**Mean nearest-neighbour distance, surface energy and work function of films with (111) faces, calculated values**

The following table gives the mean nearest-neighbour distance, surface energy and work function for 17 films with (111) faces. These values come from PBEsol calculations carried out in VASP 6.6.1.

```
crystal	crystal structure	film	mean nearest-neighbour distance (Å)	surface energy (J/m²)	work function (eV)
Mo(111)	bcc	7.2 Å	2.571	3.433	4.2
Fe(111)	bcc	7.2 Å	2.336	3.177	4.1
Fe3Ni(111)	Cu3Au type	8.0 Å	2.452	2.549	5.1
Co(111)	fcc	22.1 Å	2.425	2.514	5.2
FePt3(111)	Cu3Au type	8.9 Å	2.652	1.894	5.4
TiPd3(111)	Cu3Au type	4.5 Å	2.519	1.857	5.1
NiCu3(111)	Cu3Au type	4.1 Å	2.420	1.825	5.0
LuPd3(111)	Cu3Au type	4.6 Å	2.760	1.667	4.4
Zr(111)	fcc	12.9 Å	3.071	1.651	4.3
Ti2Ni(111)	antifluorite	16.7 Å	2.483	1.567	3.0
NiSi2(111)	fluorite	9.4 Å	2.306	1.210	4.5
Mg3Pd(111)	Cu3Au type	12.0 Å	2.838	0.915	4.1
In2Pt(111)	antifluorite	7.3 Å	2.749	0.889	4.1
LaSn3(111)	Cu3Au type	13.7 Å	3.268	0.651	3.7
Mg3Cd(111)	Cu3Au type	5.1 Å	3.104	0.629	3.9
LiGa3(111)	Cu3Au type	9.3 Å	2.790	0.628	4.1
In(111)	bcc	8.6 Å	3.159	0.459	4.0
```

The highest surface energy in the set belongs to Mo(111), at 3.433 J/m², while In(111) has the lowest surface energy, at 0.459 J/m². Crystals with a larger mean nearest-neighbour distance tend to have a lower surface energy. Mo(111) departs from this trend. Its mean nearest-neighbour distance is larger than that of NiSi2(111) (2.571 Å against 2.306 Å), yet its surface energy is higher (3.433 J/m² against 1.210 J/m²).